Comparison of films that contain molybdenum by mean nearest-neighbour distance and surface energy

Listed are 9 films that contain molybdenum together with their mean nearest-neighbour distance and surface energy. The numbers come from calculations with EAM, run in LAMMPS.

| crystal | crystal structure | film | mean nearest-neighbour distance (Å) | surface energy (J/m²) |
|---|---|---|---|---|
| WMo(110) | Cmme | 6.4 Å | 2.672 | 2.8 |
| Ta3Co2Mo(110) | Fmm2 | 8.6 Å | 2.560 | 2.2 |
| TaWMo(010) | Fmm2 | 6.8 Å | 2.737 | 2.3 |
| Ta2Mo3(010) | Fmmm | 9.2 Å | 2.741 | 2.1 |
| W2Mo3(100) | C2/m | 6.4 Å | 2.676 | 2.5 |
| W5Mo2(110) | C2/m | 12.9 Å | 2.704 | 2.8 |
| W2Mo5(001) | C2/m | 10.3 Å | 2.667 | 2.8 |
| FeMo2(11-20) | CdI2 type | 6.5 Å | 2.606 | 2.0 |
| Ta2WMo2(010) | Fmmm | 4.6 Å | 2.709 | 2.2 |

A mean surface energy of 2.6 J/m² is found for the 6 crystals that contain tungsten, against 2.1 J/m² for the remaining ones. There is no clear trend linking the surface energy to the mean nearest-neighbour distance in this set.